Computed ionisation energy and electron affinity across a set of sheets that contain tellurium

Listed here are 7 sheets that contain tellurium together with their ionisation energy and electron affinity, which were obtained from LDA calculations in VASP. For every crystal, the structure entering these calculations had first been relaxed with rev-vdW-DF2.

| crystal | form | ionisation energy (eV) | electron affinity (eV) |
|---|---|---|---|
| GeSnBi4Te8 | single layer | 5.19 | 4.6 |
| GeBi2Te4 | 2 layers | 5.11 | 4.5 |
| MoTe2 | 2 layers | 5.10 | 4.1 |
| WMoTe4 | single layer | 5.07 | 4.0 |
| GeTe | 2 layers | 4.91 | 4.9 |
| AlCuSb4Te8 | single layer | 4.72 | 4.7 |
| Ge2TeSe | 2 layers | 4.52 | 4.1 |

Of all entries, WMoTe4 has the smallest electron affinity at 4.0 eV, whereas GeTe reaches 4.9 eV, the largest electron affinity listed. Within this set, the ionisation energy does not follow the electron affinity in any obvious way.